The table holds 10 films with (010) faces with their density of states near the Fermi level, work function and surface energy, all calculated with PBEsol using VASP.

```
crystal         crystal structure    film  DOS within 0.2 eV of the Fermi level (states/eV per atom)  work function (eV)  surface energy (J/m²)
YMgRu(010)                   Cmcm   9.1 Å                                                      1.052                3.40                    1.5
Ba2Bi3(010)                  Immm   7.8 Å                                                      1.016                3.89                    0.5
CoCuAg2(010)                 C2/m   8.0 Å                                                      0.834                4.31                    1.3
Al5CoNi(010)                   Cm   4.2 Å                                                      0.733                4.29                    1.5
AgMo(010)                  P2_1/m  10.2 Å                                                      0.648                4.58                    2.1
FeNiB2(010)                Pmc2_1   7.8 Å                                                      0.632                5.17                    3.1
InPb(010)                    C2/m   3.4 Å                                                      0.603                3.95                    0.5
Ta2GeTe(010)                 Imm2   7.2 Å                                                      0.553                4.38                    1.9
W2MoSi5Ge(010)                 Cm   9.1 Å                                                      0.533                4.42                    2.4
Pt2SiGe(010)               Pmc2_1  12.1 Å                                                      0.451                4.73                    1.9
```

On the whole the density of states near the Fermi level falls as the work function rises, with some exceptions. One exception is FeNiB2(010): its work function is larger than that of W2MoSi5Ge(010) (5.17 eV against 4.42 eV), yet its density of states near the Fermi level is higher (0.632 states/eV per atom against 0.533 states/eV per atom). The density of states near the Fermi level of YMgRu(010), 1.052 states/eV per atom, is the highest density of states near the Fermi level here, while that of Pt2SiGe(010), 0.451 states/eV per atom, is the lowest density of states near the Fermi level.